This table collects calculated mean nearest-neighbour distance and density for 17 crystals of space group Amm2. The method throughout is AM05, and the program is VASP. The mean atomic mass is not a result of the calculations. It follows directly from the chemical formula.

```
crystal       mean nearest-neighbour distance (Å)  density (g/cm³)  mean atomic mass (u)
B4AsP2N                                      1.79              3.8                  24.3
Ta3VO10                                      1.82              5.4                  53.8
Ta2MoCN2                                     2.05             12.4                  83.0
Ta2NbCN2                                     2.10             12.0                  82.5
Nb2WCN2                                      2.19             10.7                  68.3
TiNb2CN2                                     2.20              7.1                  45.6
Ta3VS10                                      2.23              3.9                  65.3
Ni2Pt4Si3                                    2.36             13.8                 109.1
Ta3VSe10                                     2.36              5.2                  98.8
Pd2Pt4Si3                                    2.44             14.2                 119.7
Zn4Te2SeS                                    2.46              5.3                  78.5
Si5Pb3                                       2.49              5.9                  95.3
LiNi3Cu3Sn                                   2.50              8.4                  61.5
Al3NiCuRh                                    2.51              6.7                  51.0
In12FeOs3                                    2.64              9.5                 125.3
Nb2Mo2Si5Ge3                                 2.65              7.1                  61.3
Ta2Mo2Si5Ge3                                 2.65              8.8                  76.0
```

The mean atomic mass does not follow the mean nearest-neighbour distance in any clear way across the crystals listed. Although the mean nearest-neighbour distance of In12FeOs3 (2.64 Å) is close to that of Ta2Mo2Si5Ge3 (2.65 Å), their mean atomic masses are well apart, at 125.3 u and 76.0 u.